Calculations with PBEsol in VASP give the mean nearest-neighbour distance and formation energy of the 15 crystals of space group Pmmm that contain sulfur listed in the table below.

| crystal | mean nearest-neighbour distance (Å) | formation energy (eV/atom) |
|---|---|---|
| Pb4TeSeS2 | 3.0195 | -0.45 |
| Sn3PbTeSe2S | 2.9488 | -0.42 |
| Cd2Sn2Te3S | 2.9293 | -0.31 |
| Cd8Te7S | 2.9001 | -0.27 |
| Ge8Te7S | 2.8713 | -0.09 |
| Hg4TeSeS2 | 2.7892 | -0.03 |
| Cd4Se3S | 2.7628 | -0.48 |
| Ba2AuSbS4 | 2.7276 | -0.95 |
| Na3InS2 | 2.6456 | -0.61 |
| MnGe3S4 | 2.6051 | -0.30 |
| ZnSnS2 | 2.5919 | -0.44 |
| Na6CS | 2.5814 | 0.15 |
| LiGaS2 | 2.3928 | -0.63 |
| LiAlS2 | 2.3672 | -0.89 |
| Si3SnS8 | 2.2926 | -0.31 |

The mean nearest-neighbour distance spans a range from 2.2926 Å for Si3SnS8 up to 3.0195 Å for Pb4TeSeS2. Between the mean nearest-neighbour distance and the formation energy no clear relation can be seen in this table. For MnGe3S4 the mean nearest-neighbour distance is 2.6051 Å, for Na6CS it is 2.5814 Å, hardly different. The formation energy of the two, -0.30 eV/atom and 0.15 eV/atom, differs clearly.